**Band gap, electron affinity and ionisation energy of selected films that contain indium**

Using GPAW at the RPBE level, the band gap, electron affinity and ionisation energy were obtained for 10 films that contain indium. They are listed below. Before these calculations, the structures were relaxed with PBEsol.

| crystal | crystal structure | film | band gap (eV) | electron affinity (eV) | ionisation energy (eV) |
|---|---|---|---|---|---|
| GaIn2As2P(010) | Cm | 4.2 Å | 1.71 | 3.4 | 5.1 |
| InAs(10-10) | wurtzite | 3.7 Å | 1.59 | 3.2 | 4.8 |
| ScInN2(11-20) | – | 7 Å, Sc at the surface | 1.43 | 3.1 | 4.5 |
| AlInAsP(010) | Cc | 8.2 Å | 1.41 | 3.7 | 5.2 |
| GaIn2P3(100) | Imm2 | 8.1 Å | 1.40 | 3.8 | 5.2 |
| In2SbP(11-20) | R3m | 8.8 Å | 1.08 | 3.6 | 4.6 |
| GaInTe5(100) | I-4 | 11.9 Å | 1.03 | 4.2 | 5.3 |
| GaInN2(010) | Cm | 6.7 Å | 1.00 | 4.4 | 5.4 |
| In2SeS(100) | Pmn2_1 | 6.0 Å | 0.73 | 4.5 | 5.3 |
| InAlN2(110) | P4/mmm | 8.8 Å | 0.56 | 3.0 | 3.6 |

Of all the entries, In2SeS(100) has the largest electron affinity, at 4.5 eV. The smallest is that of InAlN2(110), at 3.0 eV. On the whole, the electron affinity is larger where the ionisation energy is higher. Compare GaIn2As2P(010) with In2SbP(11-20): the ionisation energy is 5.1 eV and 4.6 eV respectively, so GaIn2As2P(010) has the higher ionisation energy, yet its electron affinity is smaller (3.4 eV against 3.6 eV).